Computed elastic constant C44 and shear modulus for a set of crystals that contain lithium

For each of 9 crystals that contain lithium, the elastic constant C44 and shear modulus given in the table were obtained from PET-OMAD-S calculations carried out with UPET. Calculations of this kind do not establish whether all of these crystals can be made, and some of them exist only on paper.

| crystal | structure | C44 (GPa) | shear modulus (GPa) |
|---|---|---|---|
| Li2TaSbO6 | P4/m | 69 | 96.8 |
| Li2ZnIr | F-43m | 65 | 29.0 |
| Li2WSnO6 | P4/m | 59 | 81.8 |
| Li2AlGaSe4 | I-4 | 25 | 16.8 |
| Li3Mg | Fm-3m | 15 | 6.9 |
| Li6ZnCu | P-6m2 | 9 | 10.9 |
| Li2HgI4 | P-42m | 7 | 4.5 |
| CsLi3S2 | P-3m1 | 6 | 3.8 |
| KLi3H8N4 | I-4 | 1 | 6.4 |

With an elastic constant C44 of 69 GPa, Li2TaSbO6 stands at the top of the set. KLi3H8N4 stands at the bottom, with 1 GPa. On the whole, a higher shear modulus is accompanied by a higher elastic constant C44. One departure from the trend concerns Li2WSnO6 and Li2ZnIr. With 81.8 GPa against 29.0 GPa, Li2WSnO6 has the higher shear modulus, but its elastic constant C44 (59 GPa) is lower than that of Li2ZnIr (65 GPa).